## The band gap, density, volume per atom and bulk modulus of crystals that contain boron

Listed below are the band gap, density, volume per atom and bulk modulus of 8 crystals that contain boron, as calculated in VASP with r2SCAN.

\begin{tabular}{lrrrr}
\hline
crystal & band gap (eV) & density (g/cm³) & volume per atom (Å³) & bulk modulus (GPa) \\
\hline
BSb (zinc blende) & 0.86 & 6.1 & 18.158 & 105 \\
AlB2As3 (P3m1) & 0.61 & 4.5 & 16.639 & 105 \\
AlB3P4 (Amm2) & 0.69 & 2.7 & 13.858 & 134 \\
Zr2BC (P4/mmm) & 0.00 & 6.2 & 13.850 & 193 \\
ReB3 (R-3m) & 0.00 & 10.0 & 9.101 & 292 \\
TaW2B6 (R-3m) & 0.00 & 12.7 & 8.935 & 317 \\
MoB2 (P6/mmm) & 0.00 & 7.4 & 8.745 & 313 \\
BN (wurtzite) & 5.72 & 3.5 & 5.913 & 391 \\
\hline
\end{tabular}

As a general tendency, rather than a rule, the crystals with a higher density are those with a smaller band gap. Compared with AlB2As3, BSb has the higher density (6.1 g/cm³ against 4.5 g/cm³) and nevertheless the larger band gap (0.86 eV against 0.61 eV), contrary to the tendency.